### Crystals of space group Amm2 that contain germanium compared by volume per atom and Young's modulus

For 8 crystals of space group Amm2 that contain germanium, the volume per atom and Young's modulus were calculated with PET-OMAD-S in UPET 0.3.1. The results are listed in the table below. The mean atomic mass is obtained from the formula alone and is not an outcome of the calculations.

| crystal | volume per atom (Å³) | mean atomic mass (u) | Young's modulus (GPa) |
|---|---|---|---|
| GePb4C3 | 21.40 | 117.18 | 78.5 |
| Y2Al2SiGe | 19.47 | 55.42 | 143.7 |
| Zr2Ti2SiGe | 17.61 | 63.15 | 164.9 |
| Ti10SiGe5 | 15.56 | 54.37 | 180.9 |
| ZrMoSi2Ge2 | 15.41 | 64.77 | 218.4 |
| NbWSi2Ge2 | 14.62 | 79.70 | 312.9 |
| NbWSi3Ge | 14.25 | 72.27 | 325.4 |
| Mo2Si3Ge | 13.65 | 58.13 | 358.1 |

Of the crystals listed, Mo2Si3Ge has the highest Young's modulus, 358.1 GPa, and GePb4C3 has the lowest, 78.5 GPa. Arranging the crystals by Young's modulus arranges them by volume per atom in reverse. The two orders are exact opposites.